# Crystals of space group P6/mmm compared by densities of states near the Fermi level

For 8 crystals of space group P6/mmm, the densities of states near the Fermi level were calculated with LDA in Elk. The results are listed in the table below. Before these calculations, the structures had been relaxed with a different method, r2SCAN. Unlike the calculated properties, the mean atomic mass requires nothing beyond the formula.

\begin{tabular}{lrr}
\hline
crystal & mean atomic mass (u) & DOS within 0.2 eV of the Fermi level (states/eV per atom) \\
\hline
TiB2 & 23.2 & 0.142 \\
WSi2 & 80.0 & 0.412 \\
ScB2 & 22.2 & 0.320 \\
YB2 & 36.8 & 0.336 \\
MgB2 & 15.3 & 0.235 \\
HfBe2 & 65.5 & 0.558 \\
In2Ni3Au & 100.4 & 0.803 \\
NbAu2 & 162.3 & 0.337 \\
\hline
\end{tabular}

With some exceptions, the crystals with higher densities of states near the Fermi level are also those with higher mean atomic masses. HfBe2 and NbAu2 run against this tendency. Although the density of states near the Fermi level of HfBe2 is higher, 0.558 states/eV per atom as against 0.337 states/eV per atom, its mean atomic mass (65.5 u) is lower than that of NbAu2 (162.3 u). Of the crystals listed, In2Ni3Au has the highest density of states near the Fermi level, 0.803 states/eV per atom, and TiB2 has the lowest, 0.142 states/eV per atom. Compare YB2 and NbAu2. Their densities of states near the Fermi level, 0.336 states/eV per atom and 0.337 states/eV per atom, are close, while their mean atomic masses, 36.8 u and 162.3 u, differ markedly. Among the 4 crystals that contain boron, the density of states near the Fermi level averages 0.258 states/eV per atom, and among the others it averages 0.528 states/eV per atom.